For 16 crystals of three elements, I computed the minimum direct gaps with GPAW 26.7.0 at the HSE06@PBE level, and the results are collected in the following table. I took the structures from an earlier relaxation with r2SCAN. Unlike the other columns, the mean atomic mass was not calculated but derived from the formula of each crystal.

```json
[
  {"crystal": "Cd5Te4Se", "structure": "Imm2", "mean atomic mass (u)": 115, "minimum direct gap (eV)": 1.190},
  {"crystal": "InAlSb2", "structure": "P3m1", "mean atomic mass (u)": 96, "minimum direct gap (eV)": 0.989},
  {"crystal": "BaAu2O4", "structure": "I4_1/a", "mean atomic mass (u)": 85, "minimum direct gap (eV)": 3.085},
  {"crystal": "Zn2TeSe", "structure": "Pm", "mean atomic mass (u)": 84, "minimum direct gap (eV)": 1.869},
  {"crystal": "CsTaS3", "structure": "P6_3mc", "mean atomic mass (u)": 82, "minimum direct gap (eV)": 1.300},
  {"crystal": "LuYO3", "structure": "P3m1", "mean atomic mass (u)": 62, "minimum direct gap (eV)": 5.960},
  {"crystal": "Zr3HfS8", "structure": "Amm2", "mean atomic mass (u)": 59, "minimum direct gap (eV)": 2.023},
  {"crystal": "HfSiC2", "structure": "R3m", "mean atomic mass (u)": 58, "minimum direct gap (eV)": 2.151},
  {"crystal": "Zn2CdS3", "structure": "Cmc2_1", "mean atomic mass (u)": 57, "minimum direct gap (eV)": 2.842},
  {"crystal": "LiLuO2", "structure": "I4_1/amd", "mean atomic mass (u)": 53, "minimum direct gap (eV)": 6.281},
  {"crystal": "Zr3HfO8", "structure": "Pmm2", "mean atomic mass (u)": 48, "minimum direct gap (eV)": 6.268},
  {"crystal": "GeSnO4", "structure": "I-4m2", "mean atomic mass (u)": 43, "minimum direct gap (eV)": 3.701},
  {"crystal": "Al2AsP", "structure": "R3m", "mean atomic mass (u)": 40, "minimum direct gap (eV)": 3.007},
  {"crystal": "CaTeO4", "structure": "Cmcm", "mean atomic mass (u)": 39, "minimum direct gap (eV)": 4.414},
  {"crystal": "YAsO4", "structure": "I4_1/a", "mean atomic mass (u)": 38, "minimum direct gap (eV)": 6.035},
  {"crystal": "MgZnO2", "structure": "R3m", "mean atomic mass (u)": 30, "minimum direct gap (eV)": 3.473}
]
```

LiLuO2 has the largest minimum direct gap in the table, at 6.281 eV, while InAlSb2 has the smallest, at 0.989 eV. The table shows a general trend of lower mean atomic masses in crystals with larger minimum direct gaps.

The tendency does not hold for LiLuO2 and MgZnO2. The minimum direct gap is 6.281 eV for LiLuO2 and 3.473 eV for MgZnO2, so it is larger for LiLuO2, whereas the mean atomic mass of LiLuO2 (53 u) is higher than that of MgZnO2 (30 u). Averaged over the 8 crystals that contain oxygen, the minimum direct gap is 4.902 eV. For the rest of the table, the mean is 1.921 eV.